Here we look at 14 films with (11-20) faces. Their band gap, ionisation energy and electron affinity were calculated with LDA, using CP2K 2026.2, and are collected in the table. Before these calculations, the structures were relaxed with a different method, PBEsol.

```
crystal             crystal structure             film  band gap (eV)  ionisation energy (eV)  electron affinity (eV)
Zn2SeS(11-20)                     R3m            3.9 Å            2.7                   5.972                    3.30
AlGa4P2N3(11-20)                  R3m            3.4 Å            2.3                   5.929                    3.63
AlGa2As2P(11-20)                 P3m1            4.0 Å            1.7                   5.556                    3.84
Ga2In3As2P3(11-20)                R3m            4.1 Å            1.6                   5.476                    3.85
AlInAsP(11-20)                    R3m            8.2 Å            1.2                   5.455                    4.21
AlGaAsN(11-20)                   P3m1            3.5 Å            2.1                   5.428                    3.30
AlIn2Sb2P(11-20)                 P3m1            4.4 Å            1.4                   5.346                    3.90
CdHg4Te5(11-20)                   R3m            4.6 Å            1.6                   5.250                    3.64
AlGa3As3P(11-20)                  R3m            7.9 Å            1.0                   5.224                    4.21
InBP2(11-20)                      R3m            7.3 Å            0.6                   5.213                    4.66
Ga2AsN(11-20)                    P3m1            9.0 Å            0.2                   4.811                    4.61
Si2Ge5C(11-20)                   P3m1            9.4 Å            0.3                   4.776                    4.46
SiGe3Sn2(11-20)                  P3m1  6.3 Å, H-capped            1.2                   4.562                    3.35
Ca2SbCl(11-20)                   P3m1            9.2 Å            1.2                   4.222                    3.05
```

If we order the crystals by electron affinity, the band gap mostly falls along the list. A case that runs against it is AlGa2As2P(11-20), whose electron affinity of 3.84 eV exceeds the 3.05 eV of Ca2SbCl(11-20), while its band gap of 1.7 eV is larger than the value for Ca2SbCl(11-20), 1.2 eV. In this set, no crystal has an electron affinity above that of InBP2(11-20) (4.66 eV), and none has one below that of Ca2SbCl(11-20) (3.05 eV). An almost equal electron affinity does not guarantee a similar band gap. Zn2SeS(11-20) and SiGe3Sn2(11-20) have electron affinities of 3.30 eV and 3.35 eV, yet band gaps of 2.7 eV and 1.2 eV.